Table contents: band gap, electron affinity and ionisation energy of 12 films that contain arsenic, from revTPSS calculations performed with VASP. Structural relaxation was performed with PBE before the property calculations.

```
crystal,crystal structure,film,band gap (eV),electron affinity (eV),ionisation energy (eV)
Al2AsP(11-20),R3m,9.9 Å,0.89,4.657,5.55
AlIn2AsP2(11-20),P3m1,8.3 Å,1.40,3.925,5.33
Al2SbAs(100),P-4m2,14.8 Å,0.53,4.422,4.95
AlGa2As3(010),Imm2,12.2 Å,0.98,4.173,5.15
AlAs(110),zinc blende,22.3 Å,1.01,4.404,5.42
B2SbAs(11-20),R3m,7.2 Å,0.37,4.610,4.98
Al3As2N(100),I-4m2,7.5 Å,0.58,4.168,4.74
AlGa2Sb2As(100),Imm2,8.6 Å,0.55,4.178,4.73
Al5AsP4(100),I-4,17.6 Å,0.61,4.571,5.18
Al4SbAs2P(11-20),R3m,8.2 Å,0.98,4.254,5.24
Ga3InAs4(010),Cm,6.2 Å,0.95,4.374,5.32
CaMg2BiAs(11-20),–,"10 Å, As at the surface",0.82,3.068,3.88
```

Crystals with a larger band gap tend to have a higher ionisation energy. CaMg2BiAs(11-20) deviates from this trend: its band gap (0.82 eV) exceeds that of B2SbAs(11-20) (0.37 eV), yet its ionisation energy (3.88 eV) is lower than that of B2SbAs(11-20) (4.98 eV).

For the subset of 4 crystals that contain antimony, the mean band gap is 0.61 eV. For the remaining crystals it is 0.91 eV. AlIn2AsP2(11-20) has the largest band gap in the table (1.40 eV), and B2SbAs(11-20) has the smallest band gap (0.37 eV).